Crystals of space group Pm: net spin moment per atom and band gap on the k-point mesh

For 12 crystals of space group Pm, the net spin moment per atom and band gap on the k-point mesh given below were calculated at the r2SCAN level using VASP 6.6.1. The crystal structures had been relaxed beforehand with PBE+U. A gap below 0.1 eV counts as zero.

```
crystal       net moment per atom (μB)  gap on the k-point mesh (eV)
LiMn4InO10                       0.750                           0.1
Mn3SnAs4O16                      0.542                           0.0
V7FeAg4O16                       0.536                           0.0
Ca2Mg2Fe6O13                     0.438                           0.0
Cr3NiP4O16                       0.417                           0.0
V3FeAg2O10                       0.312                           0.0
Al3Co5O9F                        0.167                           0.7
Ca4VBi5O13                       0.087                           0.7
Ta3V4ReO20                       0.072                           0.0
Ca2Mn2Bi6O13                     0.000                           1.6
KLi3Fe4F12                       0.000                           1.2
LaFe4Bi3O12                      0.000                           1.7
```

- Separating the table into the 3 crystals that contain bismuth and the rest gives mean values of net spin moment per atom of 0.029 μB and 0.359 μB, respectively.
- Crystals with a larger band gap on the k-point mesh tend to have a smaller net spin moment per atom.
- LiMn4InO10 and Cr3NiP4O16 run against this tendency. The band gap on the k-point mesh of LiMn4InO10 is larger (0.1 eV against 0.0 eV), yet its net spin moment per atom is larger (0.750 μB against 0.417 μB).